We calculate the Poisson's ratio, maximum zone-centre phonon frequency without LO shift, longitudinal speed of sound and Debye temperature of 19 crystals that contain silicon with SevenNet-l3i5 in SevenNet 0.13.0, and the table below gives the results.

\begin{tabular}{lrrrrr}
\hline
crystal & structure & Poisson's ratio & max. phonon at Γ, no LO shift (cm⁻¹) & longitudinal speed of sound (km/s) & elastic Debye temperature (K) \\
\hline
CoNi2IrSi4 & Pm & 0.386 & 398.6 & 5.548 & 344.18 \\
NiRuSiGe & P2\_1 & 0.361 & 355.4 & 5.456 & 362.26 \\
TiCoRuSi6 & Imm2 & 0.324 & 424.7 & 6.762 & 470.72 \\
NiPt3Si3Ge & Pm & 0.393 & 390.5 & 4.149 & 238.08 \\
Zr3Co3Si2Ge & P-6 & 0.343 & 364.6 & 5.850 & 387.64 \\
Sr2SiO4 & I4/mmm & 0.268 & 578.5 & 6.634 & 534.89 \\
Si3GeC2 & Cm & 0.294 & 701.5 & 7.088 & 532.44 \\
Si5GeSnC5 & P3m1 & 0.299 & 843.5 & 7.879 & 599.97 \\
MgNi2Si & P6\_3/mmc & 0.286 & 380.5 & 5.952 & 455.65 \\
Si2P2O & Cmc2\_1 & 0.140 & 764.9 & 5.169 & 415.07 \\
TiCoIrSi2 & Cmme & 0.388 & 550.1 & 5.545 & 330.88 \\
LiNi2Si & P6\_3/mmc & 0.318 & 439.1 & 6.203 & 463.98 \\
Pd2SiGe & Pmn2\_1 & 0.398 & 325.0 & 4.644 & 255.95 \\
BaCa4Si3 & P4/mmm & 0.285 & 331.1 & 4.895 & 286.43 \\
Mg2TiSiO6 & Cm & 0.265 & 953.2 & 6.977 & 582.29 \\
Nb2CoNiSi2 & R-3m & 0.383 & 354.2 & 6.013 & 353.42 \\
HfSiGeSnO8 & Imm2 & 0.280 & 803.4 & 7.366 & 612.88 \\
Si5Sn3 & Pm & 0.282 & 423.6 & 4.805 & 296.84 \\
Mg4Zr2SiGeN8 & P1 & 0.324 & 774.1 & 7.408 & 534.67 \\
\hline
\end{tabular}

The maximum zone-centre phonon frequency without LO shift is highest for Mg2TiSiO6, at 953.2 cm⁻¹, and lowest for Pd2SiGe, at 325.0 cm⁻¹. Sorting the rows by maximum zone-centre phonon frequency without LO shift shows that the Debye temperature mostly grows along with it, so a higher maximum zone-centre phonon frequency without LO shift tends to mean a higher Debye temperature.

TiCoIrSi2 and MgNi2Si go against this tendency. The maximum zone-centre phonon frequency without LO shift of TiCoIrSi2 is higher (550.1 cm⁻¹ against 380.5 cm⁻¹), yet its Debye temperature is lower (330.88 K against 455.65 K). We find nearly the same maximum zone-centre phonon frequency without LO shift for TiCoRuSi6 and Si5Sn3, 424.7 cm⁻¹ and 423.6 cm⁻¹, while their values of Debye temperature, 470.72 K and 296.84 K, differ clearly. For the remaining crystals the mean maximum zone-centre phonon frequency without LO shift is 470.4 cm⁻¹, while for the 4 that contain oxygen it is 775.0 cm⁻¹. Whether all of these crystals can be made lies outside what such calculations show, and some are known only on paper.